**Minimum direct gaps for a set of crystals that contain oxygen**

For 7 crystals that contain oxygen, the minimum direct gaps were calculated with PBEsol, using FLEUR, and the results are collected in the following table. These calculations start from structures that had already been relaxed with r2SCAN. Unlike the other quantities, the mean atomic mass is not calculated but derived from the chemical formula.

```
crystal     structure  mean atomic mass (u)  minimum direct gap (eV)
NaHf2BiO6       Fm-3m                    68                    1.010
NaLaSn2O6       Fm-3m                    50                    1.599
Ba2PbO4          Pbam                    78                    1.621
Sr2PbO4          Pbam                    64                    1.641
BaSrTi2O6       Fm-3m                    42                    1.788
BaSrZrTiO6      F-43m                    46                    2.365
SrCaZr2O6      P4/mmm                    41                    3.565
```

Of the crystals listed, SrCaZr2O6 has the largest minimum direct gap, at 3.565 eV, and NaHf2BiO6 the smallest minimum direct gap, at 1.010 eV. In general, the minimum direct gap decreases as the mean atomic mass increases, although the correspondence is not strict. Ba2PbO4 departs from this tendency. Its mean atomic mass is higher than that of NaHf2BiO6 (78 u against 68 u), yet its minimum direct gap is larger (1.621 eV against 1.010 eV). The mean minimum direct gap is 2.340 eV among the 4 crystals that contain strontium and 1.410 eV among those that do not.